Band gap and surface energy of films with (11-20) faces

The table below lists the band gap and surface energy of 12 films with (11-20) faces, which I calculated with r2SCAN in the unnamed plane-wave code.

| crystal | crystal structure | film | band gap (eV) | surface energy (J/m²) |
|---|---|---|---|---|
| Y3In2N5(11-20) | R-3m | 6.9 Å | 0.84 | 2.0 |
| Al3Cu2(11-20) | P-3m1 | 6.1 Å | 0.00 | 1.1 |
| MnZn4Se5(11-20) | R3m | 4.1 Å | 2.04 | 0.4 |
| TiSe(11-20) | NiAs type | 5.0 Å | 0.00 | 0.9 |
| Zn3Hg2S5(11-20) | R3m | 7.8 Å | 1.82 | 0.3 |
| RbBrO3(11-20) | R3m | 12.3 Å | 4.60 | 0.2 |
| TiTaC(11-20) | P3m1 | 7.6 Å | 0.00 | 3.2 |
| KBiS2(11-20) | R-3m | 10.2 Å | 1.44 | 0.5 |
| MgZnSe2(11-20) | R3m | 8.3 Å | 2.85 | 0.5 |
| GeSnSeS(11-20) | R3m | 6.0 Å | 0.99 | 0.3 |
| CaRu2O6(11-20) | P-31m | 7.8 Å | 0.00 | 0.9 |
| BaPdAs(11-20) | P-6m2 | 6.5 Å | 0.00 | 0.9 |

Band gap and surface energy broadly move in opposite directions. Most crystals with a larger band gap have a lower surface energy. One exception is Y3In2N5(11-20): its band gap is larger than that of TiSe(11-20) (0.84 eV against 0.00 eV), yet its surface energy is higher (2.0 J/m² against 0.9 J/m²).